# Calculated distance to the site's neighbours and density of states near the Fermi level of hafnium-doped crystals that contain antimony

For this exercise, 6 hafnium-doped crystals that contain antimony were calculated with PBEsol in VASP, and the table gives their distance to the site's neighbours and density of states near the Fermi level.

| crystal | crystal structure | defect | mean distance to neighbours (Å) | DOS within 0.4 eV of the Fermi level (states/eV per atom) |
|---|---|---|---|---|
| LaPd2Sb2 | P4/nmm | Hf-doped, cell of 30 atoms | 3.57 | 0.41 |
| InSb | Cmcm | Hf-doped, cell of 24 atoms | 3.10 | 0.39 |
| GaIn2Sb3 | P3m1 | Hf-doped, cell of 24 atoms | 2.77 | 0.27 |
| LaSb | rock salt | Hf-doped, cell of 32 atoms | 3.02 | 0.21 |
| YSb | rock salt | Hf-doped, cell of 32 atoms | 2.95 | 0.19 |
| K2AgBiSb2 | P-4m2 | Hf-doped, cell of 24 atoms | 2.80 | 0.13 |

On the whole, a larger distance to the site's neighbours goes with a higher density of states near the Fermi level in this table. A case that runs against it is Hf-doped YSb, whose distance to the site's neighbours of 2.95 Å exceeds the 2.77 Å of Hf-doped GaIn2Sb3, while its density of states near the Fermi level of 0.19 states/eV per atom is lower than the value for Hf-doped GaIn2Sb3, 0.27 states/eV per atom. With distances to the site's neighbours of 2.77 Å and 2.80 Å, Hf-doped GaIn2Sb3 and Hf-doped K2AgBiSb2 are close in distance to the site's neighbours, but their densities of states near the Fermi level (0.27 states/eV per atom and 0.13 states/eV per atom) are not.